Each row of the table is one of 8 films with (010) faces. The surface energy and work function are given for each. The calculations used PBE and were run in Quantum ESPRESSO.

| crystal | crystal structure | film | surface energy (J/m²) | work function (eV) |
|---|---|---|---|---|
| ZrHfN2(010) | C2/m | 6.5 Å | 2.68 | 3.3 |
| CoNiSi2(010) | Pmc2_1 | 17.5 Å | 2.88 | 4.2 |
| ZrTiN2(010) | Pmmn | 6.7 Å | 1.23 | 2.5 |
| TiMo4(010) | Fmmm | 6.8 Å | 2.68 | 4.7 |
| BiSb(010) | P2_1/m | 4.5 Å | 0.23 | 4.2 |
| AlNi2As(010) | Pmc2_1 | 17.0 Å | 1.02 | 4.6 |
| Y2Cl3(010) | C2/m | 5.8 Å | 0.59 | 3.0 |
| ZrTa2C3(010) | Pmmn | 6.8 Å | 1.45 | 3.4 |

In this table, knowing the surface energy of a crystal tells you little about its work function. The two are not clearly linked. Which crystal has the largest work function? It is TiMo4(010), at 4.7 eV. The smallest belongs to ZrTiN2(010), at 2.5 eV.